Calculated elastic constant C33, formation energy and elastic constant C12 for 11 crystals of space group I-4m2 (PET-OMat-S, UPET 0.3.1). Mean atomic mass comes straight from the formula, not from the calculations.

| crystal | mean atomic mass (u) | C33 (GPa) | formation energy (eV/atom) | C12 (GPa) |
|---|---|---|---|---|
| Mg5TeSe2S2 | 47.1 | 52.7 | -1.223 | 26.2 |
| MgZn2Se2S | 57.5 | 77.9 | -0.905 | 25.1 |
| ZrPdRuSi2 | 71.0 | 316.9 | -0.767 | 145.1 |
| CaGaCuP2 | 47.1 | 108.9 | -0.501 | 25.3 |
| Ga3B2N5 | 30.1 | 414.9 | -0.484 | 65.0 |
| LaCoAgGe2 | 90.2 | 135.7 | -0.415 | 56.1 |
| KMnIrAs2 | 87.2 | 44.6 | -0.406 | 21.0 |
| Be4CdTe5 | 78.6 | 84.2 | -0.361 | 17.9 |
| La2Ga5In5Co | 96.9 | 68.4 | -0.279 | 34.0 |
| CoNi2Si3Ge3 | 53.2 | 179.1 | -0.250 | 111.0 |
| Si2Ge3Sn | 65.5 | 95.7 | 0.070 | 21.8 |

The highest elastic constant C12 in the table is that of ZrPdRuSi2 (145.1 GPa), the lowest that of Be4CdTe5 (17.9 GPa). There is a general tendency here for a higher elastic constant C33 to go with a higher elastic constant C12. Be4CdTe5 goes against this: its elastic constant C33 is higher than that of Mg5TeSe2S2 (84.2 GPa against 52.7 GPa), yet its elastic constant C12 of 17.9 GPa is lower than the 26.2 GPa of Mg5TeSe2S2. A further case: elastic constant C33 is 95.7 GPa for Si2Ge3Sn and 68.4 GPa for La2Ga5In5Co, so Si2Ge3Sn has the higher elastic constant C33. Even so, the elastic constant C12 of Si2Ge3Sn (21.8 GPa) is lower than that of La2Ga5In5Co (34.0 GPa). Mean elastic constant C12: 92.6 GPa for the 3 crystals that contain silicon, 33.8 GPa for the rest.